Results for point defects in crystals that contain tantalum: maximum gap near the Fermi level and change in volume per atom

This section reports calculated values of the maximum gap near the Fermi level and change in volume per atom for 9 point defects in crystals that contain tantalum. All calculations were carried out in the unnamed plane-wave code at the r2SCAN level.

```
crystal     crystal structure                      defect  max. gap near the Fermi level (eV)  change in volume (%)
YTaO4                    P2/c                    6.25% Se                                3.68                12.088
Ba5Ta4O15               P-3m1  Br-doped, cell of 24 atoms                                3.20                 7.429
LiTaO3                    R3c  Hg-doped, cell of 70 atoms                                3.22                 2.680
Ba3SrTa2O9             P6_3/m  Cl-doped, cell of 30 atoms                                3.42                 2.547
Ta3NbN4O4                  Cm                       25% C                                1.21                 1.911
TaNbO5                   P2/m  Hf-doped, cell of 28 atoms                                2.55                 1.349
Ta3N5                    Cmcm  Sn-doped, cell of 48 atoms                                1.78                 0.655
ScTaO4                   P2/c                      25% Ir                                1.96                -0.575
TaCu3Te4                P-43m  Se-doped, cell of 32 atoms                                1.27                -0.869
```

The crystals YTaO4 with 6.25% Se and Ta3NbN4O4 with 25% C mark the two ends of the range in maximum gap near the Fermi level, with 3.68 eV and 1.21 eV, respectively. The data suggest that change in volume per atom and maximum gap near the Fermi level are linked, in the sense that a larger maximum gap near the Fermi level is mostly found together with a larger change in volume per atom. Against this tendency, Ta3NbN4O4 with 25% C has a larger change in volume per atom than ScTaO4 with 25% Ir (1.911 % and -0.575 %) but a smaller maximum gap near the Fermi level (1.21 eV and 1.96 eV).